This table holds calculated lattice parameter c, volume per atom and lattice parameter b for 7 crystals of space group P2/m that contain selenium. The method is LDA, and the program is GPAW.

```
crystal    c (Å)  volume per atom (Å³)  b (Å)
CrMoSe2C2   5.78                 13.93   3.02
ReMoSe2C2   5.86                 14.88   3.06
ScInSeO2    6.06                 16.01   3.35
MoTeSe2C2   7.00                 20.17   2.86
HfSeS       6.24                 21.98   3.61
SnSeS       6.42                 23.11   3.71
NaSbTeSe    7.58                 27.23   4.19
```

Crystals with a larger lattice parameter c mostly have a larger volume per atom as well. MoTeSe2C2 and HfSeS break the pattern. The lattice parameter c of MoTeSe2C2 is larger (7.00 Å against 6.24 Å), but its volume per atom is smaller (20.17 Å³ against 21.98 Å³). Of all entries, NaSbTeSe has the largest lattice parameter c (7.58 Å) and CrMoSe2C2 the smallest (5.78 Å).

Calculated with LDA, volumes are usually a little smaller than measured. Densities are correspondingly a little too high.